## Elastic constant C44, minimum direct gap and Young's modulus of crystals of space group P6_3mc that contain carbon

For 9 crystals of space group P6_3mc that contain carbon, the elastic constant C44, minimum direct gap and Young's modulus were calculated at the PBEsol level using VASP 6.6.1. The results are collected in the following table.

```
crystal  C44 (GPa)  minimum direct gap (eV)  Young's modulus (GPa)
AlInCO       66.12                    0.280                 225.98
AlGaCO       60.83                    0.705                 235.65
VAlC2        65.88                    0.814                 164.14
TaAlC2       74.41                    1.068                 168.83
Si2PbC3      88.22                    1.114                 282.00
CuTeCN        7.57                    1.393                  38.45
CuSeCN        8.44                    1.822                  40.35
Si2SnC3     107.83                    2.383                 322.95
LiCSN         3.31                    4.414                  13.59
```

As a rule, though not without exception, a crystal with a higher elastic constant C44 also has a higher Young's modulus. Compare TaAlC2 and AlGaCO: the elastic constant C44 is 74.41 GPa for TaAlC2 and 60.83 GPa for AlGaCO, so TaAlC2 has the higher elastic constant C44. Its Young's modulus, however, is lower: 168.83 GPa against 235.65 GPa.